# Crystals that contain lutetium compared by band gap, effective electron mass and effective hole mass

For 7 crystals that contain lutetium, the band gap, effective electron mass and effective hole mass below were computed with LDA using FLEUR. The geometries come from an earlier relaxation with PBE.

| crystal | structure | band gap (eV) | electron mass (mₑ) | hole mass (mₑ) |
|---|---|---|---|---|
| Lu2AlGaO6 | R3 | 3.9 | 0.4 | 2.453 |
| LaLuAl2O6 | I-42m | 3.8 | 0.7 | 1.090 |
| LuYO3 | R-3c | 3.0 | 0.4 | 0.833 |
| CsLuS2 | R-3m | 1.9 | 0.4 | 0.492 |
| RbLuS2 | R-3m | 2.1 | 0.5 | 0.478 |
| KLuS2 | R-3m | 2.1 | 0.5 | 0.475 |
| NaLuS2 | R-3m | 2.1 | 0.5 | 0.474 |

Where the effective hole mass is larger, the band gap tends to be larger too. CsLuS2 goes against this: its effective hole mass is larger than that of KLuS2 (0.492 mₑ against 0.475 mₑ), yet its band gap is smaller (1.9 eV against 2.1 eV). The 4 crystals that contain sulfur have a mean band gap of 2.0 eV, the others one of 3.6 eV.